## Transverse speed of sound and elastic constant C12 in a set of crystals of space group P4/mmm

Each row is one of 11 crystals of space group P4/mmm. The transverse speed of sound and elastic constant C12 come from calculations with PET-OMat-S+D3(BJ). The program was UPET 0.3.1.

| crystal | transverse speed of sound (km/s) | C12 (GPa) |
|---|---|---|
| LiMg6InO8 | 5.0 | 94 |
| YSc5N6 | 5.7 | 90 |
| ScInN2 | 4.3 | 78 |
| YSc2AlN4 | 5.5 | 69 |
| Al2GaInN4 | 4.7 | 45 |
| RbKIBr | 1.4 | 15 |
| CsNaPb2Br6 | 1.4 | 7 |
| CsNaPb2Cl6 | 1.7 | 7 |
| K2NiCl4 | 2.1 | 5 |
| Rb2ICl | 1.4 | 5 |
| K2CuCl4 | 1.9 | 5 |

Crystals with a higher transverse speed of sound tend to have a higher elastic constant C12 as well. The rule is not strict. Compare K2NiCl4 and RbKIBr. K2NiCl4 has the higher transverse speed of sound, 2.1 km/s against 1.4 km/s. But its elastic constant C12, 5 GPa, is lower than the 15 GPa of RbKIBr. Take the averages. The 3 crystals that contain scandium come to 79 GPa in elastic constant C12, and the rest to 23 GPa.